The table lists the band gaps of 12 crystals that contain oxygen, calculated with PBEsol in SIESTA. Relaxation of the structures was done first, with r2SCAN. Mean atomic mass comes from the formula alone, not from the calculations.

```
crystal             mean atomic mass (u)  band gap (eV)
K2CO3 (P6_3/mmc)                   23.03          3.462
Si2SnO6 (C222)                     30.10          3.347
Hf3SiO8 (Immm)                     57.63          2.588
KLaTi2O6 (P4/mmm)                  36.97          1.798
ScNbPb2O6 (P4/mmm)                 64.83          1.356
CaAl2SnO6 (R32)                    30.87          1.099
Ga2CoO4 (spinel)                   37.48          0.438
ZrHf5O2 (C2)                      126.96          0.000
SrNi3O4 (P4/mmm)                   40.96          0.000
Zr3Hf3O2 (P1)                     105.14          0.000
LaFeAsO (P4/nmm)                   71.42          0.000
BaSc2FeO6 (R-3)                    37.91          0.000
```

As a rule, a higher mean atomic mass goes with a smaller band gap, though not in every case. An exception: Hf3SiO8, with mean atomic mass 57.63 u, has a band gap of 2.588 eV, while CaAl2SnO6, with mean atomic mass 30.87 u, has 1.099 eV. So Hf3SiO8 has the higher mean atomic mass, but its band gap is larger. The trend fails for ScNbPb2O6 and BaSc2FeO6 as well: although ScNbPb2O6 has the higher mean atomic mass of the two (64.83 u, compared with 37.91 u for BaSc2FeO6), its band gap of 1.356 eV is larger than the 0.000 eV of BaSc2FeO6.